# Crystals of three elements: shear modulus and volume per atom

Here we look at 7 crystals of three elements. Their shear modulus and volume per atom were calculated with LDA, using VASP, and are collected in the table.

```
crystal      structure  shear modulus (GPa)  volume per atom (Å³)
VWO4              Cmmm                  138                10.101
Pb4TeSe3         Pm-3m                   31                28.933
HfRhP     half-Heusler                   63                16.777
Al3AsP2           Imm2                   45                20.898
Zn3BeSe4         P-43m                   34                20.319
B4AsN3           P-43m                  247                 7.530
Ca3Tl2Cd         P-3m1                   24                26.056
```

If we order the crystals by shear modulus, the volume per atom mostly falls along the list. Not every pair follows this. Although Pb4TeSe3 has a higher shear modulus than Ca3Tl2Cd (31 GPa against 24 GPa), its volume per atom is larger (28.933 Å³ against 26.056 Å³). In this set, no crystal has a shear modulus above that of B4AsN3 (247 GPa), and none has one below that of Ca3Tl2Cd (24 GPa).

As a rule, LDA underestimates volumes slightly and therefore overestimates densities slightly.